Computed effective hole mass, minimum direct gap and effective electron mass for a set of crystals that contain yttrium

Calculations with AM05 in VASP provided the effective hole mass, minimum direct gap and effective electron mass of 6 crystals that contain yttrium, which are presented in the following table. The crystal structures used in these calculations had previously been relaxed with PBEsol.

```
crystal          structure  hole mass (mₑ)  minimum direct gap (eV)  electron mass (mₑ)
YSc2InN4              P2/m            0.40                     0.69                0.26
YAlO3     cubic perovskite            0.73                     3.42                0.45
YAlO3                 R-3c            0.93                     5.11                1.06
YAlGa2P4                Pm            0.97                     1.14                0.12
LaYAl2O6             I-42m            1.08                     3.64                0.64
YTlO3                  R32            1.95                     1.41                0.27
```

For most pairs of crystals in the table, the one with the larger minimum direct gap also has the larger effective electron mass. YAlGa2P4 and YSc2InN4 go against this tendency. YAlGa2P4 has the larger minimum direct gap of the two (1.14 eV against 0.69 eV). Yet its effective electron mass is smaller: 0.12 mₑ against 0.26 mₑ. The largest effective electron mass in the table belongs to YAlO3 (R-3c), with 1.06 mₑ. At the other end of the range lies YAlGa2P4, with 0.12 mₑ.